Results for crystals that contain indium: mean nearest-neighbour distance, formation energy and effective hole mass

The table below lists the mean nearest-neighbour distance, formation energy and effective hole mass of 10 crystals that contain indium, as calculated with LAK in VASP.

\begin{tabular}{lrrr}
\hline
crystal & mean nearest-neighbour distance (Å) & formation energy (eV/atom) & hole mass (mₑ) \\
\hline
GaIn4BN6 (P3) & 1.892 & -0.212 & 0.3 \\
ScAl2In3N6 (P31m) & 1.998 & -0.855 & 0.7 \\
AlGaIn4N6 (P3) & 2.020 & -0.458 & 0.4 \\
ScInN2 (R-3m) & 2.294 & -1.005 & 0.4 \\
Y2Sc2InN5 (R-3m) & 2.349 & -1.547 & 0.5 \\
YInN2 (R-3m) & 2.406 & -0.938 & 0.5 \\
Al2InAsP2 (P3m1) & 2.449 & -0.567 & 0.3 \\
AlGaInAs3 (P3m1) & 2.517 & -0.478 & 0.2 \\
In5AsP4 (R3m) & 2.595 & -0.465 & 0.2 \\
In4SbP3 (P-43m) & 2.649 & -0.382 & 0.1 \\
\hline
\end{tabular}

- Looking at the effective hole mass column, ScAl2In3N6 stands at the top with 0.7 mₑ, whereas In4SbP3, at 0.1 mₑ, has the smallest effective hole mass of the table.
- The two properties tend to move in opposite directions: where the mean nearest-neighbour distance is larger, the effective hole mass is usually smaller.
- One exception is Y2Sc2InN5 compared with GaIn4BN6. Although the mean nearest-neighbour distance of Y2Sc2InN5 is larger, at 2.349 Å against 1.892 Å, its effective hole mass of 0.5 mₑ is larger than the 0.3 mₑ of GaIn4BN6.
- Averaged over the 6 crystals that contain nitrogen, the effective hole mass is 0.5 mₑ. For the rest of the table the mean is 0.2 mₑ.
- The comparison of ScAl2In3N6 with AlGaIn4N6 shows that nearly equal mean nearest-neighbour distance (1.998 Å against 2.020 Å) can come with a clearly different effective hole mass (0.7 mₑ against 0.4 mₑ).